# Band gap, effective electron mass and mean nearest-neighbour distance of crystals that contain aluminium

The table lists 20 crystals that contain aluminium with their band gap, effective electron mass and mean nearest-neighbour distance. All values were calculated with PBE+D3 in CP2K.

```
crystal      structure  band gap (eV)  electron mass (mₑ)  mean nearest-neighbour distance (Å)
AlCl3             C2/m           5.03                1.29                               2.3386
La2AlGaO6          R-3           4.40                1.15                               2.0294
GaAlP2           P-4m2           1.64                0.45                               2.3704
AlBN2              R3m           3.21                0.42                               1.6469
AlGa2P3           P3m1           1.69                0.40                               2.3707
Al6GaN7            R3m           2.83                0.38                               1.8980
Al2O3             R-3c           6.02                0.38                               1.8661
AlGaH6            Imma           1.15                0.38                               1.7283
AlB5As6          P-62m           0.44                0.32                               2.0002
Al2GaInO6           R3           2.88                0.30                               1.9217
AlInO3             R3c           2.25                0.28                               1.9471
AlGaIn2O6           Cm           1.47                0.22                               1.9431
Ga3AlN4             Pm           2.24                0.20                               1.9293
Al3Sb2As         I-4m2           1.02                0.12                               2.5943
AlGa3AsP3           Cm           1.35                0.12                               2.3793
Al2SbAs           P3m1           0.31                0.10                               2.5348
AlGa2As2P        I-4m2           1.16                0.07                               2.4292
Al3Ga4As6P       I-4m2           0.92                0.07                               2.4558
Al3Ga4SbAs6      I-4m2           0.61                0.05                               2.4966
AlGa2As3          Imm2           0.76                0.05                               2.4675
```

On the whole, a crystal with a larger band gap also has a larger effective electron mass. This is a tendency, not a law. Ga3AlN4 and AlGaH6 break the pattern. With 2.24 eV against 1.15 eV, Ga3AlN4 has the larger band gap. Its effective electron mass of 0.20 mₑ is smaller than the 0.38 mₑ of AlGaH6. AlGa2As2P and AlB5As6 also break the pattern. AlGa2As2P has the larger band gap, at 1.16 eV against 0.44 eV. Yet its effective electron mass is smaller: 0.07 mₑ against 0.32 mₑ. 8 crystals in the table contain arsenic. Their mean effective electron mass is 0.11 mₑ. The rest average 0.49 mₑ.